For 6 crystals with the Heusler structure I calculated density of states near the Fermi level, Fermi velocity and net spin moment per atom with PW91. The runs were done in PySCF, and the results are in the table. Geometries come from an earlier relaxation with PBE.

| crystal | DOS within 0.2 eV of the Fermi level (states/eV per atom) | mean Fermi velocity (×10⁵ m/s) | net moment per atom (μB) |
|---|---|---|---|
| LiSmHg2 | 3.04 | 1.362 | 1.6 |
| LiErHg2 | 0.60 | 6.514 | 0.8 |
| MnNi2Si | 0.65 | 4.182 | 1.0 |
| MnFe2Si | 0.99 | 1.344 | 0.8 |
| MnCo2Si | 0.31 | 5.075 | 1.2 |
| LiNdHg2 | 3.99 | 1.004 | 1.0 |

Knowing the density of states near the Fermi level of a crystal here tells you little about its net spin moment per atom.